# Calculated lattice parameter a and formation energy of crystals of space group Pn-3m

Listed are 9 crystals of space group Pn-3m with their lattice parameter a and formation energy, as calculated with LDA in SIESTA.

```
crystal	a (Å)	formation energy (eV/atom)
Mg3Sb2	6.56	-0.24
Mg3ZnSi2	6.16	-0.04
Mg3As2	6.13	-0.44
Mg3P2	5.97	-0.45
NaLi3S2	5.89	-1.36
Zn3P2	5.55	0.06
Na3LiO2	5.27	-1.56
Na2O	4.92	-1.22
Ag2O	4.66	-0.14
```

Formation energy and lattice parameter a are not clearly related in these crystals. In the series Mg3P2 5.97 Å, Mg3As2 6.13 Å, Mg3Sb2 6.56 Å, where one element moves down a group of the periodic table, the lattice parameter a rises at each step.